# Table of Poisson's ratio and mean nearest-neighbour distance, crystals of two elements

For 14 crystals of two elements, the Poisson's ratio and mean nearest-neighbour distance were calculated with MACE-MPA-0 using MACE. The results are collected in the following table.

```json
[
  {"crystal": "Mg7V", "structure": "Fm-3m", "Poisson's ratio": 0.29, "mean nearest-neighbour distance (Å)": 3.13},
  {"crystal": "Ta3Nb", "structure": "Fm-3m", "Poisson's ratio": 0.43, "mean nearest-neighbour distance (Å)": 2.87},
  {"crystal": "NbRh", "structure": "P4/mmm", "Poisson's ratio": 0.34, "mean nearest-neighbour distance (Å)": 2.81},
  {"crystal": "TaW6", "structure": "C2/m", "Poisson's ratio": 0.33, "mean nearest-neighbour distance (Å)": 2.74},
  {"crystal": "NbMo", "structure": "Cmme", "Poisson's ratio": 0.37, "mean nearest-neighbour distance (Å)": 2.73},
  {"crystal": "GaSb", "structure": "wurtzite", "Poisson's ratio": 0.27, "mean nearest-neighbour distance (Å)": 2.68},
  {"crystal": "Al2Ru", "structure": "antifluorite", "Poisson's ratio": 0.38, "mean nearest-neighbour distance (Å)": 2.54},
  {"crystal": "NbNi4", "structure": "I4/m", "Poisson's ratio": 0.32, "mean nearest-neighbour distance (Å)": 2.52},
  {"crystal": "Co2Rh", "structure": "CdI2 type", "Poisson's ratio": 0.27, "mean nearest-neighbour distance (Å)": 2.51},
  {"crystal": "NiSi2", "structure": "fluorite", "Poisson's ratio": 0.36, "mean nearest-neighbour distance (Å)": 2.36},
  {"crystal": "Ta2P3", "structure": "P-6m2", "Poisson's ratio": 0.29, "mean nearest-neighbour distance (Å)": 2.35},
  {"crystal": "Y2O3", "structure": "Ia-3", "Poisson's ratio": 0.30, "mean nearest-neighbour distance (Å)": 2.27},
  {"crystal": "Hf8O13", "structure": "R-3", "Poisson's ratio": 0.40, "mean nearest-neighbour distance (Å)": 2.08},
  {"crystal": "Co2C", "structure": "Pnnm", "Poisson's ratio": 0.33, "mean nearest-neighbour distance (Å)": 1.89}
]
```

The largest mean nearest-neighbour distance in the table belongs to Mg7V, at 3.13 Å. The smallest belongs to Co2C, at 1.89 Å. No clear relation between the Poisson's ratio and the mean nearest-neighbour distance is apparent in this table.